The table covers 8 crystals of four elements. Its columns give the densities of states near the Fermi level, as calculated with vdW-DF2 in SIESTA. Structure relaxation was done earlier, with PBE. The mean atomic mass was not computed in the calculations. It is derived from the formula.

```
crystal     structure  DOS within 0.2 eV of the Fermi level (states/eV per atom)  mean atomic mass (u)
TiPdRu2Si2      P-6m2                                                      0.969                  68.8
TiAl2CoNi2       P3m1                                                      0.800                  46.4
Sr2CuWS6        Fm-3m                                                      0.503                  61.5
Al3CoNiPt        P4mm                                                      0.490                  65.6
Zr4HfCN4          R3m                                                      0.321                  61.1
Zr2HfTiN4        Imm2                                                      0.302                  58.1
HfIn2CdO6       P-6m2                                                      0.105                  61.7
Mg2CuAgAs2      P-4m2                                                      0.070                  61.6
```

The density of states near the Fermi level of TiPdRu2Si2 is 0.969 states/eV per atom. This is the highest value in the table. The density of states near the Fermi level of Mg2CuAgAs2 is the lowest, at 0.070 states/eV per atom. In this table, the density of states near the Fermi level and the mean atomic mass show no clear relation. The mean density of states near the Fermi level is 0.690 states/eV per atom for the 3 crystals that contain titanium. It is 0.298 states/eV per atom for the rest.